# Crystals that contain oxygen and their calculated band gaps

I used VASP with mBJ to calculate the band gaps of 9 crystals that contain oxygen, and the table lists the results. The geometry of each crystal comes from a prior relaxation with PBEsol. I obtained the mean atomic mass from the formula, not from the calculations.

| crystal | band gap (eV) | mean atomic mass (u) |
|---|---|---|
| Al3As2PO12 (C2) | 6.5 | 25.21 |
| Li2ZrO3 (C2/c) | 5.0 | 25.52 |
| Ca3MgO4 (Pm-3m) | 5.6 | 26.07 |
| Mg2Zn2SiSnO8 (Imm2) | 3.7 | 32.44 |
| AlInO3 (R3c) | 4.3 | 37.96 |
| CsHSeO4 (P2_1/c) | 6.3 | 39.55 |
| Sn2OF5 (C2/m) | 2.7 | 43.55 |
| KCu3O2 (R-3m) | 1.7 | 43.62 |
| TiPbSO2 (P4mm) | 1.2 | 63.83 |

The table shows a general trend of smaller band gaps in crystals with higher mean atomic masses. Compared with Li2ZrO3, CsHSeO4 has a higher mean atomic mass, 39.55 u against 25.52 u. Its band gap, however, is larger: 6.3 eV for CsHSeO4 and 5.0 eV for Li2ZrO3. At 6.5 eV, the band gap of Al3As2PO12 is the largest in the set. The smallest band gap belongs to TiPbSO2, with 1.2 eV.